The table lists 6 films that contain phosphorus with their electron affinity and minimum direct gap. All values were calculated with RPBE+D3 in VASP. Before these calculations, each crystal structure had been relaxed with PBE.

```
crystal               crystal structure    film  electron affinity (eV)  minimum direct gap (eV)
K4BeAsP(11-20)                      R3m   8.5 Å                    2.40                     0.24
AlIn2As2P(010)                       Cm   4.2 Å                    3.43                     1.90
Li3PSe4(100)                      I-42m   6.0 Å                    3.18                     2.01
Al3In3Sb2AsP3(10-10)               P31m  18.9 Å                    3.89                     0.70
Al3AsP2(11-20)                     P3m1   9.9 Å                    4.51                     1.13
AlInAsP(11-20)                      R3m   6.2 Å                    4.62                     0.58
```

Sorting by electron affinity does not sort by minimum direct gap. In this set they seem unrelated. The electron affinity ranges from 2.40 eV for K4BeAsP(11-20) to 4.62 eV for AlInAsP(11-20).